Data on sheets that contain iodine: band gap and ionisation energy

Calculated with HSE06@PBE in GPAW, the band gap and ionisation energy of 8 sheets that contain iodine are set out below. Before these calculations, the crystal structures were relaxed with PBE+D3(BJ).

```
crystal,form,band gap (eV),ionisation energy (eV)
YIO,3 layers,4.59,6.851
NbI2O,2 layers,1.61,5.493
InAgI4,2 layers,1.44,6.266
CdI2,4 layers,3.17,6.814
LiAuI4,single layer,1.53,6.664
CdGeI4,3 layers,2.59,6.235
BiI3,3 layers,3.06,6.793
PbI2,2 layers,3.09,6.675
```

The band gaps and ionisation energies broadly rise together: crystals with a larger band gap mostly show a higher ionisation energy. Compare NbI2O with InAgI4: the band gap is 1.61 eV for NbI2O and 1.44 eV for InAgI4, so larger for NbI2O, whereas the ionisation energy of NbI2O, 5.493 eV, is lower than that of InAgI4, 6.266 eV. The ionisation energy ranges from 5.493 eV for NbI2O to 6.851 eV for YIO.